## Table of maximum zone-centre phonon frequency without LO shift, band gap and lattice parameter a for crystals of space group I4/mmm

Listed here are 9 crystals of space group I4/mmm with their maximum zone-centre phonon frequency without LO shift, band gap and lattice parameter a. These are calculated values, obtained with AM05 in VASP, not measurements.

| crystal | max. phonon at Γ, no LO shift (cm⁻¹) | band gap (eV) | a (Å) |
|---|---|---|---|
| InAu2 | 151.0 | 0.00 | 3.6364 |
| ThNi2Ge2 | 260.9 | 0.00 | 4.1329 |
| Bi2SeO2 | 441.0 | 0.44 | 3.8756 |
| WSi2 | 457.0 | 0.00 | 3.1942 |
| NbNi2Si2 | 554.9 | 0.00 | 3.5682 |
| TaNi2Si2 | 568.2 | 0.00 | 3.5594 |
| Sr2SiO4 | 606.5 | 4.21 | 3.7057 |
| Ca2SiO4 | 737.6 | 4.35 | 3.5719 |
| K2MgH4 | 1154.1 | 3.36 | 4.0278 |

As a rule, crystals with a higher maximum zone-centre phonon frequency without LO shift also have a larger band gap, though the tendency is not strict. One exception is TaNi2Si2. Its maximum zone-centre phonon frequency without LO shift is higher than that of Bi2SeO2 (568.2 cm⁻¹ against 441.0 cm⁻¹), yet its band gap is smaller (0.00 eV against 0.44 eV). Among these crystals the maximum zone-centre phonon frequency without LO shift is highest for K2MgH4 and lowest for InAu2, with values of 1154.1 cm⁻¹ and 151.0 cm⁻¹.